We begin with a table of 12 crystals of space group P4/mmm and their volume per atom and net spin moment per atom. The values come from calculations with LDA, carried out in VASP 6.6.1. The mean atomic mass follows from the formula alone, so it is not among the calculated results.

| crystal | mean atomic mass (u) | volume per atom (Å³) | net moment per atom (μB) |
|---|---|---|---|
| MnFeCo6 | 58.05 | 9.8 | 0.561 |
| FeCo2Ni | 58.10 | 10.1 | 1.420 |
| Mn3CoNi8 | 57.77 | 10.3 | 0.940 |
| SrFe2PbO6 | 50.25 | 10.7 | 0.653 |
| NbAlCo6 | 59.19 | 10.8 | 0.147 |
| Sr2CrWO6 | 50.71 | 11.6 | 0.223 |
| Cr2MoO9 | 28.66 | 12.0 | 0.048 |
| Sr2ZrMnO6 | 41.74 | 12.3 | 0.300 |
| Fe2Pd4SiGe | 79.76 | 13.1 | 0.679 |
| FePd6Si | 90.31 | 13.6 | 0.000 |
| CoPt6Si | 157.19 | 14.1 | 0.000 |
| La2AlRuSe6 | 87.97 | 22.5 | 0.135 |

If we compare the net spin moment per atom with the volume per atom, we see a general tendency for a larger net spin moment per atom to come with a smaller volume per atom. Fe2Pd4SiGe and NbAlCo6 are one example that goes against this tendency. Fe2Pd4SiGe has the larger net spin moment per atom (0.679 μB against 0.147 μB), but its volume per atom is larger: 13.1 Å³ against 10.8 Å³. Among the crystals in the table, La2AlRuSe6 has the largest volume per atom (22.5 Å³), and MnFeCo6 has the smallest volume per atom (9.8 Å³).